The surface energy and mean nearest-neighbour distance of 10 films with (010) faces were calculated with PET-MAD-S 1.6+D3(BJ). The program was UPET 0.3.1. The results are in the table.

| crystal | crystal structure | film | surface energy (J/m²) | mean nearest-neighbour distance (Å) |
|---|---|---|---|---|
| ScInN2(010) | Pna2_1 | 10.6 Å | 1.8 | 2.077 |
| SiGeO4(010) | Cmmm | 12.3 Å | 1.5 | 1.787 |
| AlGa3P2N2(010) | Cm | 5.3 Å | 1.2 | 1.989 |
| CaF2(010) | Pnma | 5.5 Å | 0.9 | 2.203 |
| AlIn2As2P(010) | Cm | 8.3 Å | 0.8 | 2.441 |
| Cd5Se2S3(010) | Cm | 6.3 Å | 0.6 | 2.507 |
| In3Sb2P(010) | Imm2 | 13.4 Å | 0.6 | 2.640 |
| Cd4SeS3(010) | Cm | 8.5 Å | 0.5 | 2.494 |
| Zn4TeSeS2(010) | Cm | 4.0 Å | 0.5 | 2.309 |
| PdPtTe4(010) | P2_1/c | 13.5 Å | 0.4 | 2.713 |

ScInN2(010) has the highest surface energy in the table, 1.8 J/m². The lowest surface energy belongs to PdPtTe4(010), with 0.4 J/m². The surface energy and the mean nearest-neighbour distance mostly move in opposite ways. A crystal with a higher surface energy usually has a smaller mean nearest-neighbour distance.

The trend has exceptions. One is Cd5Se2S3(010). Its surface energy is 0.6 J/m², above the 0.5 J/m² of Zn4TeSeS2(010). But its mean nearest-neighbour distance, 2.507 Å, is larger than the 2.309 Å of Zn4TeSeS2(010). Split the table in two. The 3 crystals that contain selenium have a mean surface energy of 0.5 J/m². The rest have 1.0 J/m².